The lattice parameter a and formation energy of 7 crystals of space group P4_2/mbc were determined by PBE+U calculations in VASP 6.6.1 and are presented below. The mean atomic mass is fixed by the chemical formula and therefore does not depend on the calculations.

```json
[
  {"crystal": "VPd2O4", "a (Å)": 7.51, "mean atomic mass (u)": 46.8, "formation energy (eV/atom)": -1.19},
  {"crystal": "NiBi2O4", "a (Å)": 8.51, "mean atomic mass (u)": 77.2, "formation energy (eV/atom)": -1.48},
  {"crystal": "NiAs2O4", "a (Å)": 8.35, "mean atomic mass (u)": 38.9, "formation energy (eV/atom)": -1.55},
  {"crystal": "NiSb2O4", "a (Å)": 8.50, "mean atomic mass (u)": 52.3, "formation energy (eV/atom)": -1.63},
  {"crystal": "FeSb2O4", "a (Å)": 8.79, "mean atomic mass (u)": 51.9, "formation energy (eV/atom)": -1.71},
  {"crystal": "CoP2O4", "a (Å)": 8.34, "mean atomic mass (u)": 26.4, "formation energy (eV/atom)": -1.76},
  {"crystal": "VSn2O4", "a (Å)": 8.50, "mean atomic mass (u)": 50.3, "formation energy (eV/atom)": -2.01}
]
```

Of all entries, FeSb2O4 shows the largest lattice parameter a, 8.79 Å, whereas the lattice parameter a of VPd2O4, 7.51 Å, is the smallest. With some exceptions, the crystals with a larger lattice parameter a also show a higher mean atomic mass. One departure from the trend concerns NiAs2O4 and VPd2O4: the lattice parameter a of NiAs2O4 is larger (8.35 Å versus 7.51 Å), yet its mean atomic mass (38.9 u) is lower than that of VPd2O4 (46.8 u). Although NiBi2O4 and NiSb2O4 have nearly the same lattice parameter a (8.51 Å and 8.50 Å), their mean atomic mass differs clearly, at 77.2 u and 52.3 u.